Table of surface energy, band gap and mean nearest-neighbour distance: films that contain sodium

The table gives surface energy, band gap and mean nearest-neighbour distance for 9 films that contain sodium, calculated with PBEsol in GPAW.

```
crystal            crystal structure    film  surface energy (J/m²)  band gap (eV)  mean nearest-neighbour distance (Å)
Na2Li2TeSe(11-20)                R3m   7.1 Å                   0.29          2.218                                2.727
NaNO2(100)                      Imm2   3.5 Å                   0.16          2.841                                1.518
Na3AlP2(001)                    Ibam   4.5 Å                   0.50          0.751                                2.528
Na3P(10-10)                 P6_3/mmc   8.5 Å                   0.75          0.000                                2.695
Na3In(100)                    I4/mmm   7.3 Å                   0.32          0.000                                3.259
NaAlGe(100)                   P4/nmm  10.4 Å                   0.64          0.000                                2.747
NaBiS2(11-20)                   R-3m   4.0 Å                   0.32          2.278                                2.569
NaLiCl2(110)                  P4/mmm   8.1 Å                   0.14          5.324                                2.585
NaBF4(001)                      Cmcm  10.3 Å                   0.12          7.713                                1.556
```

Of all entries, Na3P(10-10) has the highest surface energy (0.75 J/m²) and NaBF4(001) the lowest (0.12 J/m²). Surface energy and band gap tend to move in opposite directions in this table. The tendency fails for Na3AlP2(001) and Na3In(100): surface energy 0.50 J/m² against 0.32 J/m², band gap 0.751 eV against 0.000 eV. The crystal with the higher surface energy, Na3AlP2(001), has the larger band gap.